**Calculated lattice parameter a and density of crystals with the rock-salt structure**

For 9 crystals with the rock-salt structure I computed the lattice parameter a and density with BEEF-vdW in VASP 6.6.1. The table gives the results. Only the mean atomic mass is not a calculated quantity here, since it follows from the formula.

```
crystal  mean atomic mass (u)  a (Å)  density (g/cm³)
PbTe                      167  6.635             7.61
LaTe                      133  6.524             6.38
BaS                        85  6.488             4.12
PbSe                      143  6.276             7.69
PbS                       120  6.055             7.16
CdS                        72  5.545             5.63
ScS                        39  5.232             3.57
CdO                        64  4.810             7.67
NiO                        37  4.247             6.47
```

Crystals with a larger lattice parameter a mostly have a higher mean atomic mass as well. This does not hold for LaTe and PbSe. With 6.524 Å against 6.276 Å, LaTe has the larger lattice parameter a, yet its mean atomic mass is lower: 133 u against 143 u. Along PbS 6.055 Å, PbSe 6.276 Å, PbTe 6.635 Å, one element goes down a group of the periodic table and the lattice parameter a goes up throughout. Of all entries, PbTe shows the largest lattice parameter a, at 6.635 Å, while the smallest lattice parameter a belongs to NiO, at 4.247 Å.